**Films that contain indium: surface energy and mean nearest-neighbour distance**

The following table collects surface energy and mean nearest-neighbour distance for 14 films that contain indium. These are calculated values, obtained with PET-OMat-S+D3(BJ) using UPET.

```
crystal,crystal structure,film,surface energy (J/m²),mean nearest-neighbour distance (Å)
GaInSb2(11-20),P3m1,4.5 Å,0.49,2.6836
AlIn4Sb3As2(11-20),R3m,6.8 Å,0.61,2.6824
InAs(001),Pa-3,3.7 Å,0.47,2.6250
Ga2In3As5(11-20),R3m,6.3 Å,0.69,2.5370
AlIn3P4(11-20),P3m1,6.1 Å,0.81,2.4642
Al3InSb2P2(010),Cm,6.3 Å,0.82,2.4475
InAgS2(110),I-42d,6.2 Å,0.56,2.4433
AlInP2(010),Pmc2_1,20.8 Å,0.84,2.4084
Al2InP3(100),I-4m2,7.9 Å,1.02,2.3761
CuInS2(110),I-42d,5.8 Å,0.67,2.2897
In2PN(100),Pmn2_1,5.7 Å,1.01,2.2295
Sc3In2N5(100),C2/m,9.3 Å,3.13,2.1062
In2O3(10-11),R-3c,4.6 Å,1.32,2.0866
In2Ge2O7(110),C2/m,16.0 Å,1.02,1.8369
```

There is a tendency in the table for the surface energy to be lower where the mean nearest-neighbour distance is larger. The tendency is not without exceptions. Compare Ga2In3As5(11-20) with InAgS2(110): the mean nearest-neighbour distance of Ga2In3As5(11-20), 2.5370 Å, is larger than the 2.4433 Å of InAgS2(110), and yet the surface energy of Ga2In3As5(11-20), 0.69 J/m², is higher than that of InAgS2(110), 0.56 J/m². A further exception is Al3InSb2P2(010) compared with CuInS2(110): its mean nearest-neighbour distance is larger (2.4475 Å against 2.2897 Å), yet its surface energy is higher (0.82 J/m² against 0.67 J/m²).